Table of formation energy and band gap for crystals of space group Cmcm that contain phosphorus

The table lists the formation energy and band gap of 12 crystals of space group Cmcm that contain phosphorus, calculated with PBEsol in GPAW. The column for mean atomic mass is derived from the formula alone.

| crystal | mean atomic mass (u) | formation energy (eV/atom) | band gap (eV) |
|---|---|---|---|
| K2AgP | 54.26 | −0.347 | 1.12 |
| Au2PbP2 | 132.62 | −0.150 | 0.00 |
| Ca4SbPO | 47.01 | −1.674 | 1.00 |
| Na2CuP | 35.12 | −0.354 | 0.57 |
| In2CuP | 81.04 | 0.023 | 0.00 |
| K2AuP | 76.53 | −0.476 | 0.83 |
| CuHg2P | 123.92 | 0.176 | 0.00 |
| V3AsP2 | 48.28 | −0.770 | 0.00 |
| Hg2PbP2 | 134.07 | 0.077 | 0.00 |
| Li2CuP | 27.10 | −0.524 | 0.00 |
| CdAgPO4 | 45.04 | −1.512 | 0.91 |
| K2CuP | 43.18 | −0.325 | 1.08 |

The formation energy ranges from −1.674 eV/atom for Ca4SbPO to 0.176 eV/atom for CuHg2P. As a tendency, the formation energy grows with the mean atomic mass across these crystals. Against this tendency, Ca4SbPO combines a higher mean atomic mass than Na2CuP (47.01 u against 35.12 u) with a formation energy that is lower (−1.674 eV/atom against −0.354 eV/atom). Another counterexample is found in K2AuP and K2CuP. With 76.53 u, K2AuP has a higher mean atomic mass than K2CuP with 43.18 u, while its formation energy (−0.476 eV/atom) is lower than that of K2CuP (−0.325 eV/atom). Replacing one element by the next in its group raises the formation energy at each step: Li2CuP −0.524 eV/atom, Na2CuP −0.354 eV/atom, K2CuP −0.325 eV/atom. Band gaps from PBEsol are usually lower than the measured ones.